Carbon-doped crystals: distance to the site's neighbours and change in volume per atom

This table collects calculated distance to the site's neighbours and change in volume per atom for 17 carbon-doped crystals, obtained with PET-OMat-S in UPET.

```
crystal	crystal structure	defect	mean distance to neighbours (Å)	change in volume (%)
AlB5N6	R3	C-doped, cell of 48 atoms	1.560	0.728
VB2	P6/mmm	C-doped, cell of 24 atoms	1.679	-0.473
ReB2	P6_3/mmc	C-doped, cell of 24 atoms	1.798	-0.611
Si2Ge3SnN8	Pm	C-doped, cell of 28 atoms	1.867	0.730
Hf3Si3N8	R3	C-doped, cell of 28 atoms	1.902	1.083
ZnSiN2	R3m	C-doped, cell of 28 atoms	1.920	0.003
Al4GaInN6	P3m1	C-doped, cell of 36 atoms	1.978	1.173
InAlN2	Cm	C-doped, cell of 36 atoms	1.994	1.039
Al3As2P	Imm2	C-doped, cell of 30 atoms	2.008	-3.442
Al2AsN	P3m1	C-doped, cell of 36 atoms	2.028	-0.243
Si	diamond	C-doped, cell of 54 atoms	2.039	-2.176
Al4InAs2P3	R3m	C-doped, cell of 30 atoms	2.043	-3.171
Co2B	I4/mcm	C-doped, cell of 24 atoms	2.120	-0.385
HfTiN2	Pmmm	C-doped, +0.5% biaxial strain in the (100) plane, cell of 32 atoms	2.161	0.198
TaNbN	P31m	C-doped, cell of 27 atoms	2.177	0.424
Zr2InN	P6_3/mmc	C-doped, cell of 32 atoms	2.289	0.534
Ge4SeS3	Cm	C-doped, cell of 32 atoms	2.711	8.550
```

For these crystals, knowing the distance to the site's neighbours says little about the change in volume per atom. The change in volume per atom ranges from -3.442 % for C-doped Al3As2P to 8.550 % for C-doped Ge4SeS3. On average, the change in volume per atom is -2.285 % for the 3 crystals that contain arsenic and 0.773 % for the rest.